The table lists the mean nearest-neighbour distance and surface energy of 13 films with (010) faces, calculated with MEAM in LAMMPS 22 Jul 2025.

```
crystal        crystal structure    film  mean nearest-neighbour distance (Å)  surface energy (J/m²)
TiAl2N3(010)                Pmmn   8.2 Å                               2.0701                  1.683
FeCo(010)                   Cmme   7.9 Å                               2.4111                  2.233
Fe2Co(010)                  Fmmm   7.9 Å                               2.4227                  2.276
Al3CoNi2(010)             P2_1/m   8.0 Å                               2.4333                  1.457
Fe3CoNi2(010)               C2/m   5.4 Å                               2.4505                  2.134
FeNi(010)                   Cmmm  16.1 Å                               2.4846                  2.093
Ni3Pd(010)                P2_1/m   7.2 Å                               2.4924                  1.850
NiCu2(010)                  Immm   7.2 Å                               2.4936                  1.512
Cu3Pt(010)                  C2/m   8.1 Å                               2.5092                  1.713
VNi2(010)                   Immm   7.1 Å                               2.5147                  2.532
Ni2Pd(010)                  Immm   7.0 Å                               2.5283                  1.819
Cu5Pt(010)                  Cmmm   5.4 Å                               2.5595                  1.276
VPt2(010)                   Immm   9.6 Å                               2.6789                  2.702
```

In this table there is no clear relation between the surface energy and the mean nearest-neighbour distance. A similar surface energy does not guarantee a similar mean nearest-neighbour distance: TiAl2N3(010) and Cu3Pt(010) have a surface energy of 1.683 J/m² and 1.713 J/m², but a mean nearest-neighbour distance of 2.0701 Å and 2.5092 Å.

The surface energy is highest for VPt2(010), at 2.702 J/m², and lowest for Cu5Pt(010), at 1.276 J/m². Among the 3 crystals that contain copper, the surface energy averages 1.500 J/m². Among the remaining crystals it averages 2.078 J/m².